Point defects in crystals that contain selenium compared by maximum atomic spin moment and gap between filled and empty levels

Below are 6 point defects in crystals that contain selenium with their maximum atomic spin moment and gap between filled and empty levels, each calculated with LAK using VASP 6.6.1. Geometries were relaxed with r2SCAN in a preceding step.

| crystal | crystal structure | defect | max. spin moment of an atom (μB) | gap between filled and empty levels (eV) |
|---|---|---|---|---|
| NaInSe2 | R-3m | Pb-doped, cell of 28 atoms | 0.09 | 0.1 |
| Mg3Te2Se | I-4m2 | 16.7% Mn | 4.42 | 2.7 |
| Mg2SeS | R3m | Sb-doped, cell of 28 atoms | 0.29 | 1.3 |
| Cd2TeSe | R3m | Sb-doped, cell of 28 atoms | 0.24 | 0.3 |
| RuSe2 | Pa-3 | Ru-on-Se antisite, cell of 24 atoms | 1.44 | 0.6 |
| Sn2SeO3 | R-3m | As-doped, cell of 24 atoms | 0.34 | 0.4 |

The gap between filled and empty levels is largest for Mg3Te2Se with 16.7% Mn (2.7 eV) and smallest for Pb-doped NaInSe2 (0.1 eV). Where the maximum atomic spin moment is larger, the gap between filled and empty levels is mostly larger as well. Compare the Ru-on-Se antisite in RuSe2 and Sb-doped Mg2SeS: the maximum atomic spin moment is 1.44 μB against 0.29 μB, the gap between filled and empty levels 0.6 eV against 1.3 eV, so the Ru-on-Se antisite in RuSe2 combines a larger maximum atomic spin moment with a gap between filled and empty levels that is smaller.